# Ionisation energy and minimum direct gap of films with (010) faces: calculated values

For 14 films with (010) faces I computed the ionisation energy and minimum direct gap with r2SCAN+D3(BJ) in the unnamed code. The table gives the results.

| crystal | crystal structure | film | ionisation energy (eV) | minimum direct gap (eV) |
|---|---|---|---|---|
| Lu3InN4(010) | C2/m | 8.3 Å | 3.495 | 0.6 |
| Si6Sb2N4O3(010) | – | 8 Å, Sb at the surface | 4.401 | 1.7 |
| In5AsP3N(010) | Imm2 | 6.1 Å | 4.899 | 0.3 |
| MgZnO2(010) | C2/m | 6.0 Å | 5.045 | 1.5 |
| Ag2GeTeS2(010) | Imm2 | 5.9 Å | 5.112 | 0.7 |
| AlGaInAs3(010) | Imm2 | 6.2 Å | 5.205 | 1.1 |
| AlGa2P3(010) | Imm2 | 11.7 Å | 5.739 | 2.0 |
| Zn2SiO4(010) | Pbam | 14.0 Å | 5.767 | 2.6 |
| Nb2O5(010) | Pmmn | 19.3 Å | 6.080 | 2.2 |
| KNa2Cl3(010) | Immm | 14.8 Å | 6.710 | 5.8 |
| Si2N2O(010) | – | 8 Å, N at the surface | 6.757 | 3.7 |
| ScTaO4(010) | P2/c | 5.7 Å | 7.563 | 4.6 |
| YTaO4(010) | P2/c | 16.6 Å | 7.890 | 4.8 |
| SiGeO4(010) | Cmmm | 12.2 Å | 8.125 | 3.2 |

At the top of the range in ionisation energy is SiGeO4(010) with 8.125 eV, at the bottom Lu3InN4(010) with 3.495 eV. As a tendency, I see a larger minimum direct gap in the crystals whose ionisation energy is higher. Compared with KNa2Cl3(010), SiGeO4(010) has a higher ionisation energy (8.125 eV against 6.710 eV) and still a minimum direct gap that is smaller (3.2 eV against 5.8 eV). Split by whether they contain indium, the crystals give mean ionisation energies of 4.533 eV (the 3 that do) and 6.290 eV (the rest).